Crystals that contain arsenic: Debye temperature, density, bulk modulus and estimated Vickers hardness

Listed below are 8 crystals that contain arsenic with their Debye temperature, density, bulk modulus and estimated Vickers hardness, as obtained from PBEsol calculations in VASP 6.6.1.

| crystal | structure | elastic Debye temperature (K) | density (g/cm³) | bulk modulus (GPa) | estimated Vickers hardness (GPa) |
|---|---|---|---|---|---|
| Al2InSb2As | I-4m2 | 261.9 | 4.71 | 54.6 | 4.14 |
| Al3InSbAs3 | Cm | 307.8 | 4.39 | 63.0 | 4.97 |
| Al3Ga3Sb2As3P | Cm | 332.4 | 4.52 | 66.5 | 5.75 |
| Al4SbAs2P | Pm | 371.3 | 3.60 | 69.5 | 5.62 |
| Ga5AsP4 | I-4 | 410.1 | 4.42 | 81.8 | 7.73 |
| Al3AsP2 | I-4m2 | 469.1 | 2.84 | 81.8 | 6.58 |
| Al4AsP3 | Pm | 474.9 | 2.72 | 83.1 | 6.41 |
| Ga4AsN3 | P-43m | 482.5 | 5.95 | 136.4 | 10.96 |

The highest density in the table belongs to Ga4AsN3 (5.95 g/cm³), the lowest density to Al4AsP3 (2.72 g/cm³). In this set, the density shows no clear dependence on the Debye temperature. Among the 5 crystals that contain phosphorus, the density averages 3.62 g/cm³. The other crystals average 5.02 g/cm³. Not all of the crystals listed are necessarily obtainable, and calculations of this kind cannot decide this. Some exist only on paper.